**Survey of band gaps across crystals of space group I-4m2**

The table below lists the band gaps of 13 crystals of space group I-4m2, calculated with LDA in ABINIT 10.8.3. The column for mean atomic mass is derived from the chemical formulae rather than from the calculations.

| crystal | mean atomic mass (u) | band gap (eV) |
|---|---|---|
| In3P2N | 70.1 | 0.0 |
| AlIn2AsP2 | 65.6 | 0.9 |
| BaSrCu4O4 | 54.3 | 1.5 |
| HfTiO4 | 48.4 | 2.3 |
| HfSiO4 | 45.1 | 4.0 |
| Al3As2P | 43.6 | 1.3 |
| Al2GaAsP2 | 43.4 | 1.4 |
| Al3As2N | 40.8 | 0.3 |
| NbGeO4 | 38.3 | 0.0 |
| ZrGeO4 | 38.0 | 3.2 |
| BaTiV2O8 | 34.6 | 1.5 |
| TaAlSi2O8 | 32.7 | 4.0 |
| Al3P2N | 26.2 | 0.8 |

The 3 crystals that contain nitrogen have a mean band gap of 0.4 eV, compared with 2.0 eV for the remaining ones. Taken across the table, band gap and mean atomic mass vary without any evident pattern between them.